The following table gives calculated values of minimum optical phonon frequency, band gap and elastic constant C44 for 12 crystals of space group P3m1. All calculations used PBE and were run in VASP.

```json
[
  {"crystal": "LiCuCl2", "min. optical phonon at Γ (cm⁻¹)": 55, "band gap (eV)": 1.436, "C44 (GPa)": 8},
  {"crystal": "CdHgS2", "min. optical phonon at Γ (cm⁻¹)": 32, "band gap (eV)": 0.182, "C44 (GPa)": 14},
  {"crystal": "ZnHgSe2", "min. optical phonon at Γ (cm⁻¹)": 31, "band gap (eV)": 0.000, "C44 (GPa)": 16},
  {"crystal": "MgHgO2", "min. optical phonon at Γ (cm⁻¹)": 46, "band gap (eV)": 0.000, "C44 (GPa)": 16},
  {"crystal": "Mg3HgS4", "min. optical phonon at Γ (cm⁻¹)": 34, "band gap (eV)": 1.274, "C44 (GPa)": 17},
  {"crystal": "ScInPN", "min. optical phonon at Γ (cm⁻¹)": 92, "band gap (eV)": 0.789, "C44 (GPa)": 22},
  {"crystal": "Zn6Te2Se3S", "min. optical phonon at Γ (cm⁻¹)": 21, "band gap (eV)": 0.339, "C44 (GPa)": 22},
  {"crystal": "Ga2BAs3", "min. optical phonon at Γ (cm⁻¹)": 55, "band gap (eV)": 0.000, "C44 (GPa)": 45},
  {"crystal": "CaBe2CS", "min. optical phonon at Γ (cm⁻¹)": 175, "band gap (eV)": 1.229, "C44 (GPa)": 61},
  {"crystal": "VAlC2", "min. optical phonon at Γ (cm⁻¹)": 124, "band gap (eV)": 0.000, "C44 (GPa)": 68},
  {"crystal": "CoNiPd", "min. optical phonon at Γ (cm⁻¹)": 89, "band gap (eV)": 0.000, "C44 (GPa)": 71},
  {"crystal": "ZrHfCN", "min. optical phonon at Γ (cm⁻¹)": 156, "band gap (eV)": 0.000, "C44 (GPa)": 111}
]
```

As a rule, though not without exception, a crystal with a higher elastic constant C44 also has a higher minimum optical phonon frequency. The trend does not hold for every pair. Zn6Te2Se3S has the higher elastic constant C44 (22 GPa against 8 GPa), yet its minimum optical phonon frequency is lower than that of LiCuCl2 (21 cm⁻¹ against 55 cm⁻¹). These results say nothing about whether each crystal can be made, and some of the crystals are known only from calculations.